Ran 6 sheets that contain aluminium in VASP 6.6.1 with r2SCAN. The table lists the resulting mean nearest-neighbour distance and band gap.

| crystal | mean nearest-neighbour distance (Å) | band gap (eV) |
|---|---|---|
| AlBN2 | 1.5321 | 3.9 |
| Al3BN4 | 1.6165 | 3.5 |
| AlBP2 | 1.9632 | 1.9 |
| AlBAs2 | 2.0540 | 1.8 |
| AlBSb2 | 2.2621 | 0.9 |
| AlInTeSe | 2.5682 | 1.8 |

Most crystals here follow one pattern. The larger the band gap, the smaller the mean nearest-neighbour distance. A few break it. One case that does not fit: AlInTeSe against AlBSb2. The band gap of AlInTeSe is larger (1.8 eV against 0.9 eV). Its mean nearest-neighbour distance is larger (2.5682 Å against 2.2621 Å). AlBN2 has the largest band gap in the table, 3.9 eV. AlBSb2 has the smallest, 0.9 eV.